For each of 18 nitrogen vacancies, the maximum gap near the Fermi level and maximum shift of a host atom were calculated with PBEsol, using the unnamed plane-wave code, and are entered in the table.

```
crystal     crystal structure                                                     defect  max. gap near the Fermi level (eV)  max. shift of a host atom (Å)
AlIn7N8                    Cm                  N vacancy (site 1 of 6), cell of 31 atoms                               0.839                          0.429
Ta3NbN4O4                  Cm                 N vacancy (next to 2 Ta), cell of 35 atoms                               1.428                          0.317
Si2N2O                 Cmc2_1                                N vacancy, cell of 29 atoms                               1.892                          0.281
Al3GaIn2N6                 Cm  N vacancy (next to 2 Al, 1 Ga and 1 In), cell of 35 atoms                               1.953                          0.273
Si2Ge3SnN8                R3m        N vacancy (next to 2 Ge and 2 Si), cell of 27 atoms                               0.356                          0.172
Al5In3N8                   Pm                  N vacancy (site 3 of 8), cell of 31 atoms                               1.510                          0.141
ScAlN2                 P4/mmm        N vacancy (next to 4 Al and 2 Sc), cell of 63 atoms                               0.324                          0.130
Sc7AlN8                  C2/m                  N vacancy (site 2 of 4), cell of 31 atoms                               0.459                          0.124
AlN                         –                         N vacancy, sheet, cell of 31 atoms                               2.722                          0.117
Sn3N4                    P31c                  N vacancy (site 2 of 4), cell of 27 atoms                               0.925                          0.114
GaAlN2                  P-4m2                                N vacancy, cell of 31 atoms                               2.336                          0.101
GaIn5N6                  P3m1                  N vacancy (site 2 of 6), cell of 35 atoms                               0.381                          0.100
YSc2Ga2N5                R-3m        N vacancy (next to 3 Ga and 3 Sc), cell of 29 atoms                               0.735                          0.089
AlGa2N3                P6_3mc                 N vacancy (next to 4 Ga), cell of 47 atoms                               1.847                          0.084
Ga3AlN4                  P3m1                  N vacancy (site 3 of 4), cell of 31 atoms                               1.834                          0.076
ScAl2N3                P6_3mc                 N vacancy (next to 4 Al), cell of 47 atoms                               2.144                          0.060
Si5GeN8                  R-3m                 N vacancy (next to 4 Si), cell of 27 atoms                               1.578                          0.048
ScAlIn3N5                 R3m                  N vacancy (site 1 of 5), cell of 29 atoms                               0.550                          0.045
```

The largest maximum shift of a host atom in the table is that of the N vacancy in AlIn7N8 (0.429 Å), the smallest that of the N vacancy in ScAlIn3N5 (0.045 Å). The maximum gap near the Fermi level does not follow the maximum shift of a host atom in any obvious way across these crystals. Matching maximum shift of a host atom does not mean matching maximum gap near the Fermi level here. The N vacancy in GaAlN2 (0.101 Å) has a maximum gap near the Fermi level of 2.336 eV, the N vacancy in GaIn5N6 (0.100 Å) one of 0.381 eV.